We tabulate the net spin moment per atom and density of states near the Fermi level for 7 films that contain germanium. Every entry was calculated. The method is PBE, and the program is FLEUR MaX-R8.1. The geometry of each crystal was first relaxed with PBEsol.

<table>
<tr><th>crystal</th><th>crystal structure</th><th>film</th><th>net moment per atom (μB)</th><th>DOS within 0.2 eV of the Fermi level (states/eV per atom)</th></tr>
<tr><td>Mn2AlGaGe2(001)</td><td>–</td><td>12 Å, Ga at the surface</td><td>0.7</td><td>0.472</td></tr>
<tr><td>Mn2AlInGe2(001)</td><td>–</td><td>12 Å, In at the surface</td><td>0.5</td><td>0.480</td></tr>
<tr><td>FeNi2SiGe2(110)</td><td>–</td><td>8 Å, Fe at the surface</td><td>0.5</td><td>0.563</td></tr>
<tr><td>MnRh2Ge(110)</td><td>Heusler</td><td>8.5 Å</td><td>1.1</td><td>0.585</td></tr>
<tr><td>Fe3Pt3Ge2(111)</td><td>–</td><td>8 Å, Pt at the surface</td><td>0.9</td><td>0.648</td></tr>
<tr><td>Fe3Ge(111)</td><td>Cu3Au type</td><td>8.3 Å</td><td>1.7</td><td>0.659</td></tr>
<tr><td>Fe3Ni3Ge2(111)</td><td>–</td><td>8 Å, Ni at the surface</td><td>0.9</td><td>1.073</td></tr>
</table>

The highest density of states near the Fermi level belongs to Fe3Ni3Ge2(111), with 1.073 states/eV per atom. The lowest belongs to Mn2AlGaGe2(001), with 0.472 states/eV per atom. Crystals with a larger net spin moment per atom mostly have a higher density of states near the Fermi level as well. This is a tendency, not a strict rule.

An exception: Mn2AlGaGe2(001) has a net spin moment per atom of 0.7 μB, above the 0.5 μB of FeNi2SiGe2(110). Its density of states near the Fermi level, 0.472 states/eV per atom, is lower than the 0.563 states/eV per atom of FeNi2SiGe2(110). Split the table by whether the crystals contain manganese. The 3 that do have a mean density of states near the Fermi level of 0.512 states/eV per atom. The rest have 0.736 states/eV per atom.